For 9 crystals that contain nitrogen we have calculated the minimum direct gap, volume per atom and effective hole mass with optB88-vdW, using VASP 6.6.1, and the results are collected in the following table.

```
crystal         minimum direct gap (eV)  volume per atom (Å³)  hole mass (mₑ)
InBAsN (Amm2)                      0.71                  20.0            0.19
InBN2 (P-4m2)                      0.72                  10.2            0.29
InBN2 (R3m)                        0.81                  10.7            0.32
GaBAsN (Amm2)                      1.43                  16.9            0.29
YScAlN3 (P3m1)                     1.57                  11.5            0.44
GaN (wurtzite)                     1.76                  11.7            0.43
YScGaN3 (P3m1)                     1.88                  11.9            0.64
ScInN2 (R-3m)                      2.36                  12.2            0.43
LiPN2 (I-42d)                      4.75                   9.4            1.27
```

On the whole, crystals with a larger effective hole mass also tend to have a larger minimum direct gap, although the trend is not without exceptions. The tendency does not hold for YScAlN3 and ScInN2. With a larger effective hole mass (0.44 mₑ against 0.43 mₑ), YScAlN3 still has a smaller minimum direct gap (1.57 eV against 2.36 eV). Averaging over the 4 crystals that contain boron, we obtain an effective hole mass of 0.27 mₑ, whereas the rest of the table gives 0.64 mₑ.